### Crystals of space group P3m1: calculated density of states near the Fermi level and Fermi velocity

The following table reports calculated density of states near the Fermi level and Fermi velocity for 9 crystals of space group P3m1, obtained with WC in SIESTA 5.4.2. The structures entering the calculations were taken from an earlier relaxation with PBE. The mean atomic mass is determined by the composition and is therefore not an outcome of the calculations.

| crystal | mean atomic mass (u) | DOS within 0.2 eV of the Fermi level (states/eV per atom) | mean Fermi velocity (×10⁵ m/s) |
|---|---|---|---|
| InCuSeS | 72.3 | 0.19 | 2.586 |
| MnCdTeSe | 93.5 | 0.23 | 2.964 |
| MnZnTeSe | 81.7 | 0.28 | 3.372 |
| NbMoCN | 53.7 | 0.31 | 3.339 |
| MnNiTeSe | 80.1 | 0.46 | 3.900 |
| ZnCuSeS | 60.0 | 0.48 | 3.895 |
| NbRuCN | 55.0 | 0.64 | 3.022 |
| AlCoAg | 64.6 | 0.79 | 2.975 |
| AlCoCu | 49.8 | 0.89 | 2.499 |

Among the crystals considered, MnNiTeSe has the highest Fermi velocity (3.900 ×10⁵ m/s), whereas AlCoCu has the lowest Fermi velocity (2.499 ×10⁵ m/s). We find no evident connection between the Fermi velocity and the mean atomic mass for this set of crystals.